The table listed the change in volume per atom and density of states near the Fermi level of 18 nickel-doped crystals, calculated with PBE in the unnamed plane-wave code.

| crystal | crystal structure | defect | change in volume (%) | DOS within 0.4 eV of the Fermi level (states/eV per atom) |
|---|---|---|---|---|
| CoPtSi4 | R-3m | Ni-doped, cell of 24 atoms | 0.61 | 0.20 |
| Al4CoCu2Ir | Cmm2 | Ni-doped, cell of 32 atoms | 0.39 | 0.17 |
| CrWSi2Ge2 | Amm2 | Ni-doped, cell of 36 atoms | 0.00 | 0.41 |
| Zr5CuPb3 | P6_3/mcm | Ni-doped, cell of 36 atoms | -0.04 | 0.81 |
| LuRu2Si2 | I4/mmm | Ni-doped, cell of 25 atoms | -0.49 | 0.62 |
| PtRu2 | Immm | Ni-doped, cell of 27 atoms | -0.60 | 1.01 |
| Cu2Sb | P4/nmm | Ni-doped, −1.5% biaxial strain in the (001) plane, cell of 24 atoms | -0.66 | 0.33 |
| NbCrP | Pnma | Ni-doped, cell of 24 atoms | -0.71 | 0.76 |
| PdPt5Si3 | C2 | Ni-doped, cell of 36 atoms | -0.75 | 0.30 |
| Pt3IrSi4 | Pm | Ni-doped, cell of 32 atoms | -0.77 | 0.24 |
| CaRh2 | cubic Laves | Ni-doped, cell of 24 atoms | -0.87 | 1.01 |
| PtSi | Pnma | Ni-doped, cell of 32 atoms | -1.22 | 0.26 |
| Ag3Au3Sn2 | Amm2 | Ni-doped, cell of 32 atoms | -1.22 | 0.33 |
| Zn2Al5 | C2/m | Ni-doped, cell of 35 atoms | -1.67 | 0.37 |
| LiZnFe2As2 | P4mm | Ni-doped, cell of 24 atoms | -1.84 | 0.68 |
| BaSrSi4 | P-3m1 | Ni-doped, cell of 24 atoms | -2.02 | 0.38 |
| In4CuAg | I422 | Ni-doped, cell of 24 atoms | -2.65 | 0.41 |
| InAg3O2 | R-3m | Ni-doped, cell of 24 atoms | -5.16 | 0.22 |

Between the density of states near the Fermi level and the change in volume per atom, the table revealed no consistent tendency.